## Table of band gap and formation energy for crystals that contain yttrium

For 10 crystals that contain yttrium, the band gap and formation energy listed here were obtained from calculations with r2SCAN, carried out in VASP 6.6.1. The values of mean atomic mass are taken from the formula of each crystal and were not calculated.

```
crystal            mean atomic mass (u)  band gap (eV)  formation energy (eV/atom)
YPb3 (Cu3Au type)                177.63          0.000                     -0.3876
Y6AlGaC2 (Fm-3m)                  65.42          0.000                     -0.6210
YAgS2 (P3m1)                      65.22          2.504                     -1.5743
YScAl4 (Pmma)                     40.30          0.000                     -0.5611
LaYO3 (Pnma)                      55.16          5.033                     -3.8338
Y2Si2O7 (P2_1/c)                  31.45          5.613                     -3.5547
Y2TaNbO8 (P2)                     48.30          4.030                     -3.5617
YScTa2O8 (P2)                     51.98          4.673                     -3.5358
LuYO3 (P2_1/m)                    62.37          4.827                     -3.9373
NaLiY2S4 (P1)                     42.00          1.933                     -2.1183
```

The 5 crystals that contain oxygen have a mean band gap of 4.835 eV, while the remaining crystals have a mean of 0.887 eV. In general, a higher formation energy is accompanied by a smaller band gap, though the relation is not strict. Compare Y2Si2O7 and LuYO3: the formation energy is higher for Y2Si2O7 (-3.5547 eV/atom against -3.9373 eV/atom), whereas the band gap of Y2Si2O7 is larger (5.613 eV against 4.827 eV). This does not follow the tendency.